**Change in volume per atom, maximum gap near the Fermi level and distance to the site's neighbours, point defects in crystals that contain sulfur**

Entries: 15 point defects in crystals that contain sulfur. For each, change in volume per atom, maximum gap near the Fermi level and distance to the site's neighbours as calculated with r2SCAN (unnamed code).

```
crystal       crystal structure                      defect  change in volume (%)  max. gap near the Fermi level (eV)  mean distance to neighbours (Å)
MgZn5S6                      Cm  Cu-doped, cell of 36 atoms                  −0.5                                2.49                           2.3000
Cu2ZnSnS4                 I-42m                      20% Hf                  −0.1                                0.60                           2.4112
Sr2ZnCu2S2O2             I4/mmm                      10% Cl                   4.8                                1.10                           2.9972
CuBS2                     I-42d                    6.25% Zn                   0.3                                1.90                           2.3063
CuInS2                    I-42d  Ir-doped, cell of 40 atoms                  −1.7                                0.41                           2.2967
CdAg2SiS4                Pmn2_1  Sb-doped, cell of 32 atoms                   2.8                                0.74                           2.4958
Zn2Cd2SeS3                  R3m  Mg-doped, cell of 48 atoms                  −0.5                                1.07                           2.4306
PtS                      P4_2/m  Cu-doped, cell of 32 atoms                   0.0                                0.25                           2.3539
Ag3SO4F                   P-43m  Na-doped, cell of 36 atoms                  −0.7                                1.34                           2.3927
In2S3                      R-3c  Bi-doped, cell of 40 atoms                   1.5                                0.98                           2.7751
CoSO4                      Cmcm  Cl-doped, cell of 36 atoms                   7.5                                1.21                           2.3096
RuS2                       Pa-3   I-doped, cell of 48 atoms                   1.7                                0.50                           2.4953
CuSbS2                     Pnma  Pt-doped, cell of 32 atoms                   1.5                                0.55                           2.4833
Cs4Au6S5                   P31m                      25% Ba                  −4.8                                2.50                           3.9742
MgPb5Se4S2                 C2/m  Sn-doped, cell of 48 atoms                  −0.2                                0.89                           3.0505
```

Of all entries, Cs4Au6S5 with 25% Ba has the largest maximum gap near the Fermi level and Cu-doped PtS the smallest (2.50 eV and 0.25 eV). Checked change in volume per atom against maximum gap near the Fermi level: no clear connection in these data.